## Degree of spin polarisation near the Fermi level, density of states near the Fermi level and net spin moment per atom of crystals of three elements

Here we consider 11 crystals of three elements and report their degree of spin polarisation near the Fermi level, density of states near the Fermi level and net spin moment per atom, which were calculated at the PW91 level with FLEUR. All calculations start from crystal structures that were first relaxed with PBEsol. The mean atomic mass is not a result of the calculations but follows directly from the chemical formula.

```
crystal                    degree of spin polarisation (%)  DOS within 0.2 eV of the Fermi level (states/eV per atom)  net moment per atom (μB)  mean atomic mass (u)
Fe2CoPt (Pmmm)                                          54                                                       1.06                     1.816                    91
Eu2CuO4 (I4/mmm)                                        91                                                       1.03                     1.694                    62
Fe2Co3Ni3 (P-4m2)                                       49                                                       0.75                     1.485                    58
Nd2NiSi3 (P-6m2)                                        84                                                       4.95                     1.097                    72
Fe3CoB4 (Pm)                                            74                                                       0.69                     0.412                    34
SrRuO3 (cubic perovskite)                                1                                                       0.47                     0.358                    47
Al2Co3Au3 (Fmmm)                                        71                                                       0.82                     0.314                   103
CoAuAs (P-62m)                                          58                                                       0.99                     0.292                   110
TiMnSi2 (Pmn2_1)                                        47                                                       0.53                     0.229                    40
Al2Fe3Mo3 (R-3m)                                         8                                                       0.69                     0.224                    64
FePt3B4 (Cm)                                            21                                                       0.31                     0.039                    86
```

In most cases, a crystal with a higher density of states near the Fermi level than another also has a higher degree of spin polarisation near the Fermi level. Among the departures from this tendency is Fe2CoPt. Its density of states near the Fermi level of 1.06 states/eV per atom exceeds the 0.69 states/eV per atom of Fe3CoB4, whereas its degree of spin polarisation near the Fermi level (54 %) is lower than the 74 % found for Fe3CoB4. At one end of the range stands Eu2CuO4, with a degree of spin polarisation near the Fermi level of 91 %, and at the other SrRuO3, with 1 %.